**Films with (010) faces: calculated density of states near the Fermi level and work function**

The following table contains calculated density of states near the Fermi level and work function for 13 films with (010) faces. All calculations used LDA and were run in VASP. Structural relaxation had been carried out with PBEsol before the present calculations.

| crystal | crystal structure | film | DOS within 0.2 eV of the Fermi level (states/eV per atom) | work function (eV) |
|---|---|---|---|---|
| MoCS(010) | Cmc2_1 | 10.1 Å | 0.32 | 4.871 |
| FeB4(010) | Pnnm | 5.3 Å | 0.50 | 6.116 |
| CuPtSn2(010) | Pnnm | 14.1 Å | 0.50 | 4.606 |
| NiSn(010) | Pnma | 9.5 Å | 0.53 | 4.804 |
| Al3CoRhRu(010) | Amm2 | 10.3 Å | 0.54 | 5.012 |
| Ta2GeTe(010) | Imm2 | 7.2 Å | 0.55 | 4.571 |
| TaNbAsP(010) | Imm2 | 10.2 Å | 0.57 | 4.858 |
| PtGe2(010) | Pnnm | 9.3 Å | 0.60 | 4.922 |
| TaAl2Pt(010) | Pmc2_1 | 17.0 Å | 0.67 | 4.285 |
| ZrRuP(010) | Pnma | 7.7 Å | 0.72 | 4.397 |
| Al2CoPt(010) | Pmc2_1 | 10.3 Å | 0.74 | 5.106 |
| WMo3(010) | Immm | 6.7 Å | 0.98 | 4.971 |
| Ni2Ge(010) | Pnma | 3.8 Å | 1.10 | 5.018 |

- The density of states near the Fermi level ranges from 0.32 states/eV per atom for MoCS(010) to 1.10 states/eV per atom for Ni2Ge(010).
- The data do not reveal any clear connection between the work function and the density of states near the Fermi level.
- With a work function of 5.012 eV for Al3CoRhRu(010) and 4.971 eV for WMo3(010), the two crystals are almost equal in this respect, but the density of states near the Fermi level is 0.54 states/eV per atom for Al3CoRhRu(010) and 0.98 states/eV per atom for WMo3(010).